## Point defects in crystals that contain selenium: distance to the site's neighbours and density of states near the Fermi level

Listed: distance to the site's neighbours and density of states near the Fermi level of 13 point defects in crystals that contain selenium. All values were calculated with PBE in VASP.

\begin{tabular}{lrrrr}
\hline
crystal & crystal structure & defect & mean distance to neighbours (Å) & DOS within 0.4 eV of the Fermi level (states/eV per atom) \\
\hline
Mg2Cd4Se3S3 & P-3m1 & Br-doped, cell of 36 atoms & 2.9377 & 0.055 \\
GaInSe2 & P4/mmm & Sb-doped, cell of 32 atoms & 2.9251 & 0.396 \\
PtTeSe & P3m1 & Sb-doped, cell of 27 atoms & 2.8871 & 0.351 \\
ZrPtTe2Se2 & – & 12.5\% Bi, sheet & 2.8856 & 0.242 \\
HfTiSe2S2 & – & 25\% In, sheet & 2.7117 & 0.167 \\
Pd2Te2SeS & Pm & Cl-doped, cell of 24 atoms & 2.6996 & 0.450 \\
PdSe & NiAs type & Cu-doped, cell of 36 atoms & 2.6779 & 0.564 \\
Cu2SeS & P3m1 & 16.7\% Sb & 2.6184 & 0.345 \\
FeSe & NiAs type & 6.25\% As & 2.5220 & 1.112 \\
Ti3SeS2 & P-6m2 & 8.33\% V & 2.5072 & 0.422 \\
CuSe2 & Pnnm & 12.5\% S & 2.4197 & 0.490 \\
PdSe2 & Pa-3 & P-doped, cell of 24 atoms & 2.4194 & 0.557 \\
NiAsSe & P2\_13 & N-doped, cell of 24 atoms & 2.1862 & 0.499 \\
\hline
\end{tabular}

A tendency is seen for the density of states near the Fermi level to be lower in crystals whose distance to the site's neighbours is larger. An exception is Sb-doped GaInSe2: its distance to the site's neighbours is larger than that of HfTiSe2S2 with 25% In (2.9251 Å against 2.7117 Å), yet its density of states near the Fermi level is higher (0.396 states/eV per atom against 0.167 states/eV per atom). The tendency is also not followed by Cu-doped PdSe when compared with Ti3SeS2 with 8.33% V. Although a larger distance to the site's neighbours is recorded for Cu-doped PdSe (2.6779 Å, against 2.5072 Å for Ti3SeS2 with 8.33% V), its density of states near the Fermi level of 0.564 states/eV per atom is higher than that of Ti3SeS2 with 8.33% V, which is 0.422 states/eV per atom. The largest distance to the site's neighbours in the table is found for Br-doped Mg2Cd4Se3S3 (2.9377 Å), the smallest for N-doped NiAsSe (2.1862 Å). FeSe with 6.25% As (distance to the site's neighbours 2.5220 Å, density of states near the Fermi level 1.112 states/eV per atom) and Ti3SeS2 with 8.33% V (distance to the site's neighbours 2.5072 Å, density of states near the Fermi level 0.422 states/eV per atom) match in the one property but not in the other. The 3 crystals that contain tellurium have a mean distance to the site's neighbours of 2.8241 Å, the others one of 2.5925 Å.